# Computed substitution energy, change in volume per atom and distance to the site's neighbours, manganese-doped crystals that contain selenium

Below are substitution energy, change in volume per atom and distance to the site's neighbours for 6 manganese-doped crystals that contain selenium. All values come from PBEsol calculations run in VASP 6.6.1.

```
crystal     crystal structure                      defect  substitution energy (eV)  change in volume (%)  mean distance to neighbours (Å)
Cu2ZnSnSe4              I-42m  Mn-doped, cell of 32 atoms                      0.33                  1.59                            2.471
Cu3AsSe4                I-42m  Mn-doped, cell of 32 atoms                      0.01                  0.96                            2.373
FeSe2                    Pnnm  Mn-doped, cell of 24 atoms                      0.18                  0.56                            2.358
CdSe              zinc blende  Mn-doped, cell of 32 atoms                      0.60                 −1.08                            2.503
Cd5SeS4                    Cm  Mn-doped, cell of 30 atoms                      0.43                 −1.19                            2.431
Rh3Pb2Se2                R-3m  Mn-doped, cell of 28 atoms                      1.05                 −1.44                            2.893
```

Crystals with higher substitution energies mostly have larger distances to the site's neighbours as well. The trend does not always hold. Mn-doped FeSe2 has a higher substitution energy than Mn-doped Cu3AsSe4 (0.18 eV against 0.01 eV), yet its distance to the site's neighbours is smaller: 2.358 Å compared with 2.373 Å. The highest substitution energy belongs to Mn-doped Rh3Pb2Se2 with 1.05 eV, the lowest substitution energy to Mn-doped Cu3AsSe4 with 0.01 eV.

The energies refer to neutral defects and to atoms taken from or returned to the pure elements.